## Calculated densities of states near the Fermi level of crystals with the cubic perovskite structure

Listed are 9 crystals with the cubic perovskite structure and their densities of states near the Fermi level. The calculations used LDA and were carried out in GPAW. Unlike the other columns, the mean atomic mass needs no calculation. The formula fixes it.

| crystal | mean atomic mass (u) | DOS within 0.2 eV of the Fermi level (states/eV per atom) |
|---|---|---|
| YGaRh3 | 93 | 0.958 |
| YAlRh3 | 85 | 0.889 |
| AgWO3 | 68 | 0.215 |
| CsMoF3 | 57 | 0.510 |
| BaGeO3 | 52 | 0.164 |
| CsTiF3 | 48 | 0.627 |
| NaMoS3 | 43 | 0.552 |
| CaPdH3 | 30 | 0.138 |
| CaCuH3 | 21 | 0.040 |

- Among these crystals, YGaRh3 has the highest density of states near the Fermi level (0.958 states/eV per atom) and CaCuH3 the lowest density of states near the Fermi level (0.040 states/eV per atom).
- There is a broad trend in the table. A higher mean atomic mass tends to go with a higher density of states near the Fermi level, though not in every case.
- Not every crystal fits. AgWO3 has the higher mean atomic mass (68 u, against 48 u for CsTiF3) but the lower density of states near the Fermi level (0.215 states/eV per atom, against 0.627 states/eV per atom).